Mean nearest-neighbour distance and surface energy in a set of films that contain silicon

The table lists 11 films that contain silicon with their mean nearest-neighbour distance and surface energy, calculated with CHGNet 0.3.0 in the chgnet package.

```
crystal        crystal structure    film  mean nearest-neighbour distance (Å)  surface energy (J/m²)
SnSiO4(100)               Pmn2_1   8.9 Å                               1.8216                  0.736
CrSi2(0001)               P6_222   8.4 Å                               2.4187                  0.541
Co2Si(001)                  Pnma   3.5 Å                               2.3111                  1.964
Si3C(11-20)                 P3m1   6.7 Å                               1.9806                  0.730
W2MoSi6(100)                C2/m   3.9 Å                               2.5087                  0.790
TiSiGe(010)                 Fdd2   8.5 Å                               2.6104                  0.872
NdRh2Si2(100)             I4/mmm   4.0 Å                               2.5269                  1.031
WSi2(001)                 I4/mmm  15.7 Å                               2.5903                  0.607
NiPtSi2(100)              Pmn2_1   3.5 Å                               2.2847                  0.931
Fe2Si(10-10)               P-3m1  13.6 Å                               2.3396                  1.293
PtIrSiGe(010)             P2_1/m   3.6 Å                               2.3950                  0.923
```

- In this table, the mean nearest-neighbour distance and the surface energy show no clear relation.
- The mean nearest-neighbour distance hardly separates Co2Si(001) from NiPtSi2(100) (2.3111 Å and 2.2847 Å), while the surface energy does: 1.964 J/m² for Co2Si(001), 0.931 J/m² for NiPtSi2(100).
- TiSiGe(010) has the largest mean nearest-neighbour distance in the table, 2.6104 Å, and SnSiO4(100) the smallest, 1.8216 Å.